For 9 crystals of space group Fm-3m I ran WC calculations in GPAW to get the formation energy and volume per atom. The values are in the table.

| crystal | formation energy (eV/atom) | volume per atom (Å³) |
|---|---|---|
| BaSrHf2O6 | -3.3953 | 14.21 |
| SnF3 | -2.4037 | 20.24 |
| PbF3 | -2.0876 | 22.31 |
| LaAu3 | -0.6449 | 21.72 |
| BaGe2PbO6 | -1.7976 | 11.72 |
| GaCu7 | -0.0589 | 11.88 |
| SiF3 | -2.5584 | 14.58 |
| GeF3 | -2.2708 | 16.14 |
| Ba2ZrSnO6 | -2.8727 | 14.29 |

PbF3 has the largest volume per atom in the table (22.31 Å³), and BaGe2PbO6 has the smallest volume per atom (11.72 Å³). The formation energy does not follow the volume per atom in any obvious way here.